# Computed Poisson's ratio, elastic constant C44, bulk modulus and transverse speed of sound for a set of crystals that contain selenium

With VASP 6.6.1, the Poisson's ratio, elastic constant C44, bulk modulus and transverse speed of sound were computed at the r2SCAN level for 10 crystals that contain selenium, which are collected in the following table.

```
crystal     structure  Poisson's ratio  C44 (GPa)  bulk modulus (GPa)  transverse speed of sound (km/s)
Cd2SeS           R-3m           0.2960       37.2                75.6                               2.4
CdSe        rock salt           0.2982       30.3                70.4                               2.2
HgCdSe2        P4/mmm           0.3366       24.9                68.5                               1.7
MgCdSe2         P-3m1           0.3473       14.4                68.2                               2.0
HgSe        rock salt           0.3729       20.2                66.6                               1.4
AlCuHg2Se4        I-4           0.3425       29.1                59.1                               1.8
TaSe4          P4/mcc           0.2167       29.2                56.3                               2.3
Cd2TeSe         I-42d           0.3552       21.5                46.0                               1.6
SnSe         P4_2/mmc           0.4051        4.0                34.6                               1.1
Cs4SeS           R-3m           0.3332        6.4                14.4                               1.2
```

The bulk modulus ranges from 14.4 GPa for Cs4SeS to 75.6 GPa for Cd2SeS. The bulk modulus and the transverse speed of sound largely increase together: the higher the transverse speed of sound, the higher the bulk modulus in most cases. Against this tendency, the bulk modulus of TaSe4 (56.3 GPa) is lower than that of HgCdSe2 (68.5 GPa), even though the transverse speed of sound of TaSe4 (2.3 km/s) is higher than that of HgCdSe2 (1.7 km/s). The 5 crystals that contain cadmium have a mean bulk modulus of 65.7 GPa, the remaining ones a mean of 46.2 GPa.